**Calculated mean nearest-neighbour distance, band gap, energy above the bulk and layer spacing of sheets that contain germanium**

The following table contains calculated values of the mean nearest-neighbour distance, band gap, energy above the bulk and layer spacing for 14 sheets that contain germanium. The calculations were carried out in the unnamed plane-wave code with rVV10.

| crystal | form | mean nearest-neighbour distance (Å) | band gap (eV) | energy above the bulk (J/m²) | layer spacing (Å) |
|---|---|---|---|---|---|
| InGeBiTe4 | 2 layers | 3.030 | 0.2 | 0.444 | 13.74 |
| GeSnSb4Te8 | 2 layers | 3.028 | 0.0 | 0.483 | 14.21 |
| Ge2Sb4Te7Se | 2 layers | 2.997 | 0.0 | 0.468 | 14.05 |
| GeSnI2Br2 | 3 layers | 2.975 | 1.6 | 0.267 | 6.65 |
| GeSb2Te3Se | 2 layers | 2.971 | 0.0 | 0.591 | 13.91 |
| CdGeSe3 | 3 layers | 2.724 | 0.0 | 0.581 | 8.77 |
| GeSbTe3 | 2 layers | 2.713 | 0.3 | 0.409 | 7.11 |
| Ge2Te3 | 2 layers | 2.677 | 0.0 | 0.454 | 7.07 |
| GeSnSe2 | 3 layers | 2.671 | 0.5 | 0.558 | 5.75 |
| GeSe | 2 layers | 2.593 | 1.1 | 0.506 | 5.66 |
| GeSnS2 | 3 layers | 2.534 | 0.8 | 0.600 | 5.55 |
| GeS | 4 layers | 2.477 | 1.5 | 0.520 | 5.39 |
| PtGeSe2S2 | 2 layers | 2.475 | 0.9 | 0.446 | 5.58 |
| Ge4NClF4 | 2 layers | 1.995 | 1.5 | 0.431 | 5.27 |

A larger layer spacing tends to go with a smaller band gap in this table. An exception is found in GeSnI2Br2 and GeSnS2: GeSnI2Br2 has the larger layer spacing of the two (6.65 Å against 5.55 Å), yet its band gap is larger than that of GeSnS2 (1.6 eV against 0.8 eV). Similarly, the tendency is not reproduced in the comparison of InGeBiTe4 with Ge2Te3. Of the two, InGeBiTe4 has the larger layer spacing (13.74 Å, compared with 7.07 Å for Ge2Te3), while its band gap (0.2 eV) is larger than that of Ge2Te3 (0.0 eV). A mean band gap of 0.1 eV is found for the 6 crystals that contain tellurium, compared with 1.0 eV for the rest.